Mean nearest-neighbour distance and band gap of crystals of two elements

For 12 crystals of two elements we calculated the mean nearest-neighbour distance and band gap with r2SCAN+D3(BJ) in VASP 6.6.1, and the results are gathered in the table below. While the other values are calculated, the mean atomic mass is read off from the composition given by the formula.

```
crystal            mean atomic mass (u)  mean nearest-neighbour distance (Å)  band gap (eV)
Li2O3 (Pn-3m)                        12                                 1.91            0.0
MoO2 (Fd-3m)                         43                                 2.04            0.0
Cu2O (Pn-3m)                         48                                 1.84            0.8
YCl (R-3m)                           62                                 2.76            0.0
HfCl3 (P6_3/mcm)                     71                                 2.51            0.0
AlTe (R-3m)                          77                                 2.61            1.3
PtS2 (Pa-3)                          86                                 2.40            0.0
Cs2O (R-3m)                          94                                 2.85            1.5
InSe (R-3m)                          97                                 2.65            0.8
TaSe2 (P6_3mc)                      113                                 2.59            0.0
LaTe2 (P6_3/mmc)                    131                                 3.21            0.0
IrTe2 (CdI2 type)                   149                                 2.65            0.0
```

The largest mean nearest-neighbour distance in the table belongs to LaTe2 (3.21 Å), and the smallest to Cu2O (1.84 Å). On the whole, the mean atomic mass follows the mean nearest-neighbour distance: where the mean nearest-neighbour distance is larger, the mean atomic mass tends to be higher too. One exception to this is YCl, which has a larger mean nearest-neighbour distance than TaSe2 (2.76 Å against 2.59 Å), yet its mean atomic mass of 62 u is lower than the 113 u of TaSe2. A similar mean nearest-neighbour distance does not guarantee a similar mean atomic mass, as AlTe and IrTe2 show. Their mean nearest-neighbour distance values are 2.61 Å and 2.65 Å, but their mean atomic mass values are 77 u and 149 u.